## Calculated band gaps of crystals of space group P2_1/c

Using LAK as implemented in VASP, we computed the band gaps of 10 crystals of space group P2_1/c. The table below summarizes these values. The crystal structures used here had been relaxed beforehand with a different method, PBEsol. The column for mean atomic mass is derived from each formula and does not depend on the calculations.

| crystal | mean atomic mass (u) | band gap (eV) |
|---|---|---|
| Pd2SiGe | 78.39 | 0.0 |
| AgO | 61.93 | 0.2 |
| TaRuO4 | 57.67 | 0.0 |
| AgP2 | 56.61 | 1.1 |
| ZrHfO4 | 55.62 | 4.4 |
| HfVO4 | 48.90 | 0.0 |
| LiSe2C | 44.22 | 1.0 |
| NbRuO4 | 43.00 | 0.0 |
| VRuO4 | 36.00 | 0.0 |
| LiCS2 | 20.77 | 0.4 |

The data give no clear sign that the mean atomic mass depends on the band gap in this set.